Crystals that contain silicon and their densities of states near the Fermi level

Calculations with VASP at the r2SCAN level furnish the densities of states near the Fermi level of the 9 crystals that contain silicon collected in the following table. All structures had been relaxed beforehand at the PBEsol level. The column giving the mean atomic mass is derived from the formula, not from the calculations.

| crystal | structure | mean atomic mass (u) | DOS within 0.2 eV of the Fermi level (states/eV per atom) |
|---|---|---|---|
| Pt2Si | I4/mmm | 139 | 0.23 |
| Pt4Si3Ge | Pm | 117 | 0.21 |
| HfTa2SiC2 | P-3m1 | 99 | 0.54 |
| BaNi4Si2Pb | P-6m2 | 79 | 0.66 |
| SrMnSi | P4/nmm | 57 | 0.52 |
| TiCoSi | P-62m | 45 | 0.66 |
| TiNiSi2 | P4/mmm | 41 | 0.45 |
| TiMnSi2 | P2_1 | 40 | 0.49 |
| Si5Ge2C | Pmm2 | 37 | 0.03 |

As far as these crystals are concerned, the density of states near the Fermi level and the mean atomic mass seem to vary independently.